Calculated distance to the site's neighbours and density of states near the Fermi level of nickel-doped crystals

For 7 nickel-doped crystals, the following table gives the distance to the site's neighbours and density of states near the Fermi level. All values were calculated with PBEsol, using VASP.

\begin{tabular}{lrrrr}
\hline
crystal & crystal structure & defect & mean distance to neighbours (Å) & DOS within 0.4 eV of the Fermi level (states/eV per atom) \\
\hline
CoRuSi & P-62m & Ni-doped, cell of 27 atoms & 2.4577 & 1.1 \\
PtSn & NiAs type & Ni-doped, cell of 32 atoms & 2.6636 & 0.4 \\
Hg4Pt & Im-3m & Ni-doped, cell of 25 atoms & 2.6194 & 0.2 \\
Al4CuIr & I422 & Ni-doped, cell of 24 atoms & 2.4997 & 0.4 \\
NbCu2 & cubic Laves & Ni-doped, cell of 24 atoms & 2.4222 & 1.3 \\
ZrCo2Si2 & I4/mmm & Ni-doped, cell of 25 atoms & 2.2434 & 0.6 \\
Fe & bcc & Ni-doped, cell of 32 atoms & 2.4274 & 1.0 \\
\hline
\end{tabular}

By and large, the density of states near the Fermi level falls as the distance to the site's neighbours rises in this table, so that a larger distance to the site's neighbours usually means a lower density of states near the Fermi level. Compare Ni-doped CoRuSi with Ni-doped ZrCo2Si2. The distance to the site's neighbours of Ni-doped CoRuSi is 2.4577 Å, that of Ni-doped ZrCo2Si2 2.2434 Å, and yet the density of states near the Fermi level of Ni-doped CoRuSi (1.1 states/eV per atom) is higher than that of Ni-doped ZrCo2Si2 (0.6 states/eV per atom). The distance to the site's neighbours ranges from 2.2434 Å for Ni-doped ZrCo2Si2 to 2.6636 Å for Ni-doped PtSn.